Surface energy, minimum direct gap and mean nearest-neighbour distance of films that contain gallium

VASP calculations with PBE give the surface energy, minimum direct gap and mean nearest-neighbour distance of the 8 films that contain gallium listed here.

| crystal | crystal structure | film | surface energy (J/m²) | minimum direct gap (eV) | mean nearest-neighbour distance (Å) |
|---|---|---|---|---|---|
| GaAlN2(11-20) | P3m1 | 6.3 Å | 1.9 | 2.2 | 1.853 |
| GaCuSe2(110) | I-42d | 4.0 Å | 0.3 | 1.8 | 2.366 |
| AlGaSbAs(11-20) | P3m1 | 4.2 Å | 0.4 | 1.6 | 2.486 |
| Al2GaAs2P(100) | I-4m2 | 8.0 Å | 0.7 | 1.6 | 2.411 |
| Ga5Sb2As2P(100) | Imm2 | 4.2 Å | 0.4 | 1.5 | 2.444 |
| Ga3As2P(010) | Imm2 | 18.0 Å | 0.6 | 0.9 | 2.416 |
| Al3Ga2Sb5(010) | Cm | 8.8 Å | 0.5 | 0.9 | 2.682 |
| CaGa2As2(11-20) | R-3m | 8.1 Å | 0.7 | 0.2 | 2.554 |

Where the mean nearest-neighbour distance is larger, the minimum direct gap is usually smaller. One departure: AlGaSbAs(11-20) exceeds Ga3As2P(010) in mean nearest-neighbour distance (2.486 Å against 2.416 Å), while its minimum direct gap of 1.6 eV is larger than the 0.9 eV of Ga3As2P(010). The minimum direct gap ranges from 0.2 eV for CaGa2As2(11-20) to 2.2 eV for GaAlN2(11-20).